# Results table: minimum direct gap, density and effective hole mass of crystals of space group R-3m that contain chlorine

For 16 crystals of space group R-3m that contain chlorine, the minimum direct gap, density and effective hole mass were calculated in VASP at the PBEsol level and are listed below.

```json
[
  {"crystal": "Li4AsCl", "minimum direct gap (eV)": 0.33, "density (g/cm³)": 2.034, "hole mass (mₑ)": 0.33},
  {"crystal": "BaPbCl6", "minimum direct gap (eV)": 0.39, "density (g/cm³)": 4.110, "hole mass (mₑ)": 1.58},
  {"crystal": "Cs4GaPCl12", "minimum direct gap (eV)": 0.72, "density (g/cm³)": 3.291, "hole mass (mₑ)": 2.66},
  {"crystal": "Cs4NbGaCl12", "minimum direct gap (eV)": 0.73, "density (g/cm³)": 3.409, "hole mass (mₑ)": 2.87},
  {"crystal": "Cs2Cd2Br3Cl3", "minimum direct gap (eV)": 0.96, "density (g/cm³)": 4.540, "hole mass (mₑ)": 0.54},
  {"crystal": "Ca2AsCl", "minimum direct gap (eV)": 1.40, "density (g/cm³)": 3.068, "hole mass (mₑ)": 0.56},
  {"crystal": "K4TaGaCl12", "minimum direct gap (eV)": 1.42, "density (g/cm³)": 2.829, "hole mass (mₑ)": 2.12},
  {"crystal": "Ca2PCl", "minimum direct gap (eV)": 1.64, "density (g/cm³)": 2.470, "hole mass (mₑ)": 0.69},
  {"crystal": "InAgCl2", "minimum direct gap (eV)": 2.07, "density (g/cm³)": 4.973, "hole mass (mₑ)": 0.53},
  {"crystal": "KICl2", "minimum direct gap (eV)": 2.44, "density (g/cm³)": 3.135, "hole mass (mₑ)": 1.27},
  {"crystal": "RbICl2", "minimum direct gap (eV)": 2.44, "density (g/cm³)": 3.627, "hole mass (mₑ)": 1.25},
  {"crystal": "CsICl2", "minimum direct gap (eV)": 2.50, "density (g/cm³)": 3.998, "hole mass (mₑ)": 1.31},
  {"crystal": "Cs4MgAs2Cl12", "minimum direct gap (eV)": 3.12, "density (g/cm³)": 3.434, "hole mass (mₑ)": 1.84},
  {"crystal": "K5Br2Cl3", "minimum direct gap (eV)": 4.51, "density (g/cm³)": 2.373, "hole mass (mₑ)": 1.83},
  {"crystal": "K4BrCl3", "minimum direct gap (eV)": 4.54, "density (g/cm³)": 2.250, "hole mass (mₑ)": 2.09},
  {"crystal": "CsMgCl3", "minimum direct gap (eV)": 5.13, "density (g/cm³)": 3.266, "hole mass (mₑ)": 1.61}
]
```

There is no evident trend linking minimum direct gap to effective hole mass in the data below.

Some of these crystals exist only on paper, and calculations like these do not tell which ones can be made.